## Mean nearest-neighbour distance, bulk modulus and elastic constant C11 of crystals that contain sodium

For 16 crystals that contain sodium, the mean nearest-neighbour distance, bulk modulus and elastic constant C11 were calculated with PBEsol. The calculations were run in GPAW, and the results are collected in the table below.

```
crystal           structure  mean nearest-neighbour distance (Å)  bulk modulus (GPa)  C11 (GPa)
NaSbO3               P4/mbm                               2.0670                 148     239.04
Na2AuSn               F-43m                               3.0083                  44      58.41
CsNaGeBr6             F-43m                               2.6862                  14      26.68
NaInTe2                R-3m                               3.0334                  32      64.00
NaTaO3     cubic perovskite                               2.1393                 206     473.53
Na3AsS4             P-42_1c                               2.4390                  25      48.58
NaBH4              P4_2/nmc                               1.4234                  24      47.62
Cs2NaF3               P-3m1                               2.7231                  28      34.52
NaGaTe2              I4/mcm                               2.8325                  26      32.21
Na3Sb              P6_3/mmc                               3.1019                  21      43.78
NaCuSe               P4/nmm                               2.6646                  45      93.58
NaTlSe2                R-3m                               2.8800                  37      66.03
CsNa2Sb             Heusler                               3.4575                  19      38.85
NaAlGe         half-Heusler                               2.7360                  48     104.84
NaLi3                 Fm-3m                               3.1657                  12      12.75
NaHgSb             P6_3/mmc                               3.0027                  27      92.21
```

Where the elastic constant C11 is higher, the bulk modulus is mostly higher too. Na3AsS4 and Cs2NaF3 run against this tendency. Na3AsS4 has the higher elastic constant C11 (48.58 GPa against 34.52 GPa), yet its bulk modulus is lower (25 GPa against 28 GPa). The elastic constant C11 ranges from 12.75 GPa for NaLi3 to 473.53 GPa for NaTaO3.